# Elastic constant C33, Poisson's ratio and minimum optical phonon frequency of crystals of three elements: calculated values

I calculated the elastic constant C33, Poisson's ratio and minimum optical phonon frequency of 12 crystals of three elements with MACE-MPA-0, using MACE 0.3.16, and the values are collected below.

```
crystal,structure,C33 (GPa),Poisson's ratio,min. optical phonon at Γ (cm⁻¹)
NbAl2Ni,I-4m2,190.82,0.39,123.1
AlCu2Pt,I-4m2,181.66,0.35,95.3
Al2CuRu,P4mm,224.19,0.27,59.5
Pt3Ir5Si4,P3m1,166.18,0.35,55.7
Zr3Hf2O10,I4/mmm,536.25,0.33,54.0
La4InTe3,I4/mmm,125.72,0.29,50.5
PtRuW6,P4/mmm,304.62,0.43,31.3
AlCo2Ag,P4/mmm,152.13,0.32,30.6
SiSn3Pb2,P3m1,54.51,0.37,23.4
W2MoN3,I4/mmm,616.73,0.40,-27.1
MgCo6Sn6,P6/mmm,266.07,0.33,-35.2
Li8IrO6,P6_3cm,77.71,0.30,-54.0
```

Knowing the minimum optical phonon frequency of a crystal here says little about its elastic constant C33.

In the table, a negative phonon frequency stands for an imaginary one. Where one appears, the structure is not stable in this form.